### Computed minimum direct gaps of crystals that contain oxygen

For 14 crystals that contain oxygen we calculated the minimum direct gaps with SCAN in GPAW 26.7.0, and the table collects the results. Before any of this, the structures had already been relaxed with PBE. Keep in mind that the mean atomic mass comes from the formula, not from the calculations.

| crystal | minimum direct gap (eV) | mean atomic mass (u) |
|---|---|---|
| Li2O (antifluorite) | 5.87 | 10.0 |
| Mg3ZnO4 (Cmmm) | 3.92 | 25.3 |
| YAl3O6 (R3) | 5.69 | 26.6 |
| TiGeO3 (P4mm) | 3.06 | 33.7 |
| MgZn3O4 (Pm) | 1.66 | 35.6 |
| Li2TaNbO6 (Amm2) | 3.94 | 38.4 |
| SrZrO3 (cubic perovskite) | 4.23 | 45.4 |
| BaTiO3 (P4mm) | 2.79 | 46.6 |
| Zr3HfO8 (Amm2) | 4.81 | 48.3 |
| YTaO4 (Cmmm) | 3.10 | 55.6 |
| HfSnO4 (P-4m2) | 2.43 | 60.2 |
| PbZrO3 (cubic perovskite) | 2.71 | 69.3 |
| HfO2 (P4_2/nmc) | 5.19 | 70.2 |
| LaLuO3 (P3m1) | 4.86 | 72.4 |

Knowing the mean atomic mass of a crystal here doesn't let you guess its minimum direct gap. There is no clear pattern between them. PbZrO3 (69.3 u) and HfO2 (70.2 u) are close in mean atomic mass. In minimum direct gap they are clearly apart, at 2.71 eV and 5.19 eV. The minimum direct gap is largest for Li2O (5.87 eV) and smallest for MgZn3O4 (1.66 eV).